## Density and volume per atom across a set of crystals of three elements

We start from 17 crystals of three elements. For each of them the table gives the density and volume per atom, calculated at the PET-MAD-S 1.6 level with UPET.

```
crystal            density (g/cm³)  volume per atom (Å³)
GeSn4C3 (R3m)                  6.5                18.593
Na2PtO3 (Fddd)                 7.2                11.082
ZrV3Si4 (Pm)                   5.2                14.105
Y2Ti2O7 (Fd-3m)                5.0                11.720
SrMgBr4 (P4/mmm)               4.0                29.789
Al5InAs6 (Pmm2)                4.1                23.749
Si3Ge4C (P3m1)                 4.3                18.798
TiTaMo2 (P2/m)                10.7                16.373
Cs5RbCl6 (P2/m)                3.8                34.653
Hf2CN (C2/m)                  13.2                12.082
CdPb2S3 (P-3m1)                7.1                24.395
ZrSiC2 (Pmc2_1)                4.6                13.050
SrZrO3 (Pnma)                  5.4                13.860
BaMg4Si3 (P4/mmm)              2.9                22.753
Si5Ge6Sn (Pm)                  4.3                22.502
KSrCl3 (P4/mbm)                2.3                33.206
Ga3InP4 (I-42m)                4.3                21.504
```

Compare the density with the volume per atom: where the first is higher, the second is usually smaller. TiTaMo2 and Y2Ti2O7 go against this. The density is higher for TiTaMo2 (10.7 g/cm³) than for Y2Ti2O7 (5.0 g/cm³), whereas the volume per atom of TiTaMo2, 16.373 Å³, is larger than that of Y2Ti2O7, 11.720 Å³. Although the atoms of TiTaMo2 take up more room than those of Y2Ti2O7, TiTaMo2 is denser. This is entirely due to the mean atomic mass, which is 105 u for TiTaMo2 and 35 u for Y2Ti2O7. Density is mean atomic mass over volume per atom, so the heavier atoms more than make up for the extra volume. Na2PtO3 (7.2 g/cm³) and CdPb2S3 (7.1 g/cm³) are close in density, yet they stand well apart in volume per atom, at 11.082 Å³ and 24.395 Å³. Of the crystals in the table, Hf2CN has the highest density, 13.2 g/cm³, and KSrCl3 has the lowest, 2.3 g/cm³.